The following table covers 9 crystals that contain barium. It shows their calculated mean nearest-neighbour distance, density and formation energy, obtained with PBE in VASP 6.6.1.

```
crystal         structure  mean nearest-neighbour distance (Å)  density (g/cm³)  formation energy (eV/atom)
BaSrZr2Se6          P-6m2                               2.8715             5.13                       −1.54
BaNa4N2          I4_1/amd                               2.4661             2.72                        0.12
Ba3Hf2SnO9          P-3m1                               2.2635             7.78                       −3.02
Ba3Hf2TaO9         P4/mmm                               2.2526             8.31                       −3.20
BaSrHfSnO6           P4/n                               2.2093             7.20                       −2.82
BaZrO2                R3m                               2.1831             5.15                       −2.28
BaNb2V2O11           R-3m                               1.8464             3.85                       −2.71
Ba3PbS2O10             Cm                               1.8177             4.85                       −2.15
Ba3MgZn2B3O9F3         R3                               1.7699             4.48                       −2.71
```

Ba3Hf2TaO9 has the highest density in the table, 8.31 g/cm³. At the other end, BaNa4N2 has the lowest density, 2.72 g/cm³. Most crystals with a higher density have a lower formation energy. This is a tendency, not a strict rule.

BaSrZr2Se6 and BaNb2V2O11 go against this tendency. BaSrZr2Se6 has the higher density of the two (5.13 g/cm³ and 3.85 g/cm³), but its formation energy of −1.54 eV/atom is higher than that of BaNb2V2O11, which is −2.71 eV/atom. Of the crystals in the table, 3 contain hafnium. These have a mean density of 7.76 g/cm³. The other crystals have a mean of 4.36 g/cm³.

These results come from calculations alone. They do not show that all of the crystals can be made, and some have only ever existed on paper.